For 14 crystals that contain gallium I computed the elastic constant C33, Debye temperature and elastic constant C11 with PBEsol in the unnamed code, and the results are collected in the table below.

```
crystal             C33 (GPa)  elastic Debye temperature (K)  C11 (GPa)
ScGa3C3 (P6_3/mmc)        269                            674     387.99
Zn2GaPN4 (I-4)            276                            650     287.15
Sc2AlGaN4 (I-4)           187                            538     219.56
Ba2NbGaO6 (P4/mmm)        223                            537     313.59
Ga3AsN2 (I-4m2)           159                            423     202.65
Ga2In5N7 (R3m)            284                            406     236.32
GaIn6P7 (R3)              130                            309     122.18
GaIn5P6 (P3m1)            140                            307     115.51
Ga2In5As7 (R3m)           112                            252      99.96
GaIn6As7 (R3)             107                            246      99.93
Ga2In5Sb7 (R3m)            81                            201      75.59
GaIn6Sb7 (R3)              81                            200      76.62
GaIn5Sb6 (P3m1)            87                            196      72.27
Ga7In (I4/mmm)             69                            161      88.43
```

There is a general tendency for the Debye temperature to be higher where the elastic constant C11 is higher, with some exceptions. The trend breaks for Ga7In relative to Ga2In5Sb7, where a higher elastic constant C11 (88.43 GPa rather than 75.59 GPa) comes with a Debye temperature that is lower, namely 161 K rather than 201 K.